### Crystals of space group R3m that contain nitrogen: formation energy and elastic constant C12

The table below lists the formation energy and elastic constant C12 of 13 crystals of space group R3m that contain nitrogen, all calculated with PET-OMat-S in UPET.

| crystal | formation energy (eV/atom) | C12 (GPa) |
|---|---|---|
| ZrHf2Ti2N5 | −1.77 | 147.6 |
| ZrTi4V2N7 | −1.54 | 167.8 |
| Hf2Ti3C2N3 | −1.43 | 141.0 |
| Y3AlInN5 | −1.16 | 126.7 |
| HfTa2Nb2N5 | −1.10 | 203.1 |
| YGaN2 | −0.83 | 71.6 |
| HfMoCN | −0.80 | 184.7 |
| Al2PN | −0.70 | 52.0 |
| AlB4P4N | −0.56 | 57.7 |
| MgGeN2 | −0.43 | 84.0 |
| GaIn4N5 | −0.03 | 82.3 |
| Al2In3Sb4N | 0.09 | 42.1 |
| AlGa4Sb3N2 | 0.19 | 51.6 |

AlGa4Sb3N2 has the highest formation energy in the table, at 0.19 eV/atom. The lowest formation energy belongs to ZrHf2Ti2N5, at −1.77 eV/atom. There is a tendency for a higher formation energy to go with a lower elastic constant C12. It is a tendency, not a strict rule. An example that does not fit is HfTa2Nb2N5, whose formation energy of −1.10 eV/atom is higher than the −1.77 eV/atom of ZrHf2Ti2N5, while its elastic constant C12, at 203.1 GPa, is higher than the 147.6 GPa of ZrHf2Ti2N5. Averaged over the 3 crystals that contain titanium, the formation energy is −1.58 eV/atom. For the remaining crystals the mean is −0.53 eV/atom.